The table below holds the elastic constant C12, elastic constant C44, density and Debye temperature of 7 crystals that contain silicon, obtained from PET-OMAD-S calculations performed in UPET 0.3.1.

| crystal | C12 (GPa) | C44 (GPa) | density (g/cm³) | elastic Debye temperature (K) |
|---|---|---|---|---|
| Si7Sn (P-43m) | 60.1 | 52.14 | 3.0 | 439.6 |
| Si3GeC2 (I-4m2) | 96.4 | 104.46 | 3.8 | 633.7 |
| ZrPd4Si (P-6) | 166.6 | 47.26 | 9.9 | 266.0 |
| Si6GeC7 (R3m) | 109.0 | 144.15 | 3.7 | 1018.4 |
| Zr5SiN8 (F-43m) | 160.4 | 112.99 | 5.6 | 610.9 |
| SnSiO4 (I-4) | -5.4 | 21.03 | 3.3 | 277.3 |
| SiSe2 (I-42d) | -2.0 | 25.22 | 4.1 | 215.3 |

Among these crystals, the density of ZrPd4Si is highest, at 9.9 g/cm³. That of Si7Sn is lowest, at 3.0 g/cm³. Crystals with a higher density tend to have a higher elastic constant C12 as well. The trend does not hold for SiSe2 and Si6GeC7. Although the density of SiSe2 is higher (4.1 g/cm³ versus 3.7 g/cm³), its elastic constant C12, -2.0 GPa, is lower than that of Si6GeC7, 109.0 GPa.